The table lists the mean nearest-neighbour distance and minimum direct gap of 13 crystals of three elements, calculated with PBE in GPAW. We obtain the mean atomic mass from the formula, not from the calculations.

```
crystal   structure  mean nearest-neighbour distance (Å)  minimum direct gap (eV)  mean atomic mass (u)
ZrHf3O8       P-42m                                2.076                     4.49                 62.89
Al3Sb2As       Imm2                                2.560                     1.05                 66.56
CaTiO3          R3m                                1.986                     3.12                 27.19
Zn3Te2Se       C222                                2.623                     0.28                 88.39
MgGeO3       I4/mcm                                1.958                     2.14                 28.99
Zr3TiO8        C222                                2.023                     2.93                 37.46
CaMgS2         R-3m                                2.700                     3.53                 32.13
Ga3As2P        Imm2                                2.436                     0.54                 65.00
Pb2TeSe       P-4m2                                3.032                     0.82                155.24
ScAgS2          R3m                                2.518                     1.92                 54.24
BaSnO2         P4mm                                2.343                     1.44                 72.01
Ga4As3P        Pmm2                                2.452                     0.43                 66.83
TaTlS3         Pnma                                2.518                     0.61                 96.30
```

- The minimum direct gap peaks at 4.49 eV for ZrHf3O8 and bottoms out at 0.28 eV for Zn3Te2Se.
- The mean atomic mass and the minimum direct gap largely move in opposite directions.
- Compare ZrHf3O8 with MgGeO3: ZrHf3O8 has the higher mean atomic mass (62.89 u versus 28.99 u) but the larger minimum direct gap (4.49 eV versus 2.14 eV).
- The tendency fails again for Pb2TeSe against Ga4As3P. With 155.24 u, Pb2TeSe has a higher mean atomic mass than Ga4As3P with 66.83 u, while its minimum direct gap, 0.82 eV, is larger than the 0.43 eV of Ga4As3P.